### Data brief: effective hole mass, effective electron mass and mean nearest-neighbour distance of crystals that contain tellurium

This brief covers 6 crystals that contain tellurium. Their effective hole mass, effective electron mass and mean nearest-neighbour distance were calculated with LDA, run in GPAW. Mean atomic masses are given for reference and follow from the formulae.

| crystal | structure | mean atomic mass (u) | hole mass (mₑ) | electron mass (mₑ) | mean nearest-neighbour distance (Å) |
|---|---|---|---|---|---|
| Al3GaTe2Se2 | P3m1 | 70 | 0.3 | 0.4 | 2.51 |
| GePbTeSe | R3m | 122 | 0.1 | 0.1 | 2.88 |
| MoTeSe | R3m | 101 | 1.1 | 0.5 | 2.57 |
| MoTeSe | P-3m1 | 101 | 1.2 | 0.5 | 2.57 |
| Ga2HgTe4 | I-4 | 121 | 0.1 | 0.3 | 2.63 |
| ZnTe | zinc blende | 96 | 0.2 | 0.1 | 2.59 |

The effective electron mass and the effective hole mass broadly move together: crystals with a larger effective electron mass generally have a larger effective hole mass. Compare Ga2HgTe4 with ZnTe: the effective electron mass is 0.3 mₑ against 0.1 mₑ, so larger for Ga2HgTe4, while the effective hole mass of Ga2HgTe4 is smaller, 0.1 mₑ against 0.2 mₑ.